For 13 crystals of three elements, the formation energy and volume per atom were calculated with PBEsol in VASP and collected in the table below. Mean atomic masses were taken from the formulas, not from the calculations.

```json
[
  {"crystal": "Hf2N2O (P-3m1)", "formation energy (eV/atom)": -2.2502, "mean atomic mass (u)": 80.20, "volume per atom (Å³)": 11.6},
  {"crystal": "ZrTi2N3 (C2/m)", "formation energy (eV/atom)": -1.9094, "mean atomic mass (u)": 38.16, "volume per atom (Å³)": 10.2},
  {"crystal": "TiTa2N3 (P-6m2)", "formation energy (eV/atom)": -1.4530, "mean atomic mass (u)": 75.30, "volume per atom (Å³)": 10.3},
  {"crystal": "BiFeO3 (P4mm)", "formation energy (eV/atom)": -1.2312, "mean atomic mass (u)": 62.56, "volume per atom (Å³)": 13.1},
  {"crystal": "Zr3Ta5Si8 (Pm)", "formation energy (eV/atom)": -0.6715, "mean atomic mass (u)": 87.69, "volume per atom (Å³)": 15.8},
  {"crystal": "Ta2Nb3P5 (R-3m)", "formation energy (eV/atom)": -0.6141, "mean atomic mass (u)": 79.55, "volume per atom (Å³)": 15.8},
  {"crystal": "Sn7TeSe6 (C2/m)", "formation energy (eV/atom)": -0.4189, "mean atomic mass (u)": 102.31, "volume per atom (Å³)": 27.0},
  {"crystal": "InAgS2 (Ama2)", "formation energy (eV/atom)": -0.3854, "mean atomic mass (u)": 71.70, "volume per atom (Å³)": 24.0},
  {"crystal": "Fe4Si3Sn (R3)", "formation energy (eV/atom)": -0.3312, "mean atomic mass (u)": 53.29, "volume per atom (Å³)": 12.1},
  {"crystal": "YNi2Rh3 (Cmmm)", "formation energy (eV/atom)": -0.2843, "mean atomic mass (u)": 85.84, "volume per atom (Å³)": 15.0},
  {"crystal": "CuAsS2 (P-4m2)", "formation energy (eV/atom)": -0.0460, "mean atomic mass (u)": 50.65, "volume per atom (Å³)": 18.8},
  {"crystal": "CuAg2Sn3 (R-3c)", "formation energy (eV/atom)": 0.0008, "mean atomic mass (u)": 105.90, "volume per atom (Å³)": 21.1},
  {"crystal": "Ta3Nb3In2 (Pmm2)", "formation energy (eV/atom)": 0.0476, "mean atomic mass (u)": 131.40, "volume per atom (Å³)": 18.2}
]
```

At the two ends of the range of volume per atom stood Sn7TeSe6 with 27.0 Å³ and ZrTi2N3 with 10.2 Å³. A higher formation energy tended to go with a larger volume per atom in this table. An example that did not follow was Ta3Nb3In2 against Sn7TeSe6. The formation energy was 0.0476 eV/atom for Ta3Nb3In2 and -0.4189 eV/atom for Sn7TeSe6, yet the volume per atom of Ta3Nb3In2 (18.2 Å³) was smaller than that of Sn7TeSe6 (27.0 Å³). Fe4Si3Sn compared with Zr3Ta5Si8 is an exception too. Although the formation energy of Fe4Si3Sn is higher (-0.3312 eV/atom against -0.6715 eV/atom), its volume per atom is smaller: 12.1 Å³ against 15.8 Å³. The 3 crystals that contain nitrogen had a mean volume per atom of 10.7 Å³, the others one of 18.1 Å³.